Computed density and mean nearest-neighbour distance of crystals of three elements

The table lists 11 crystals of three elements with their density and mean nearest-neighbour distance, calculated with PBE in CP2K 2026.2. Unlike the other columns, the mean atomic mass comes directly from the formula, not from the calculations.

```
crystal           density (g/cm³)  mean nearest-neighbour distance (Å)  mean atomic mass (u)
SnPb2Se3 (P-3m1)            7.230                               3.0796                   128
Li2AuBi (F-43m)             8.822                               2.9497                   105
AgInTe2 (I-42d)             5.617                               2.8310                   119
ZrVSi2 (P4/mmm)             4.751                               2.5766                    50
HfTiSi4 (Amm2)              6.116                               2.5348                    56
TaNbSe5 (I4mm)              3.937                               2.4514                    96
Mg3ZnO4 (Cmmm)              4.229                               2.1373                    25
LuAlO3 (R3c)                8.011                               1.9553                    50
GaAl3N4 (Cm)                3.929                               1.9079                    26
Ta3SbO10 (Amm2)             5.626                               1.8811                    59
KH2N (P2_1/m)               1.637                               1.4736                    14
```

The largest mean nearest-neighbour distance belongs to SnPb2Se3, at 3.0796 Å. The smallest belongs to KH2N, at 1.4736 Å. Comparing any two crystals, the one with the larger mean nearest-neighbour distance usually has the higher mean atomic mass too. For Mg3ZnO4 and Ta3SbO10, the mean nearest-neighbour distance is 2.1373 Å and 1.8811 Å, and the mean atomic mass is 25 u and 59 u. Here the crystal with the larger mean nearest-neighbour distance has the lower mean atomic mass, against the tendency.